**Table of volume per atom and formation energy for crystals that contain germanium**

Listed below are the volume per atom and formation energy of 8 crystals that contain germanium. All values were calculated with MACE-MPA-0 using MACE 0.3.16.

| crystal | volume per atom (Å³) | formation energy (eV/atom) |
|---|---|---|
| Zr2HfGeO8 (P2/m) | 10.885 | -2.9103 |
| Co3NiSi3Ge (R3) | 11.227 | -0.4721 |
| TiWSi2Ge2 (C2) | 14.591 | -0.2889 |
| Ni2PtRuGe4 (Pm) | 15.041 | -0.3394 |
| Si4GeSnO12 (C222) | 15.647 | -2.5015 |
| Si4GeSn (P3m1) | 23.227 | 0.0915 |
| Ge2BiSbSe5 (Cm) | 28.957 | -0.2495 |
| Si2GeSnSe8 (P3) | 39.405 | -0.1489 |

The formation energy mostly increases along with the volume per atom. An exception is Si4GeSnO12: its volume per atom is larger than that of TiWSi2Ge2 (15.647 Å³ against 14.591 Å³), yet its formation energy is lower (-2.5015 eV/atom against -0.2889 eV/atom). Among the crystals listed, the volume per atom is largest for Si2GeSnSe8 at 39.405 Å³ and smallest for Zr2HfGeO8 at 10.885 Å³.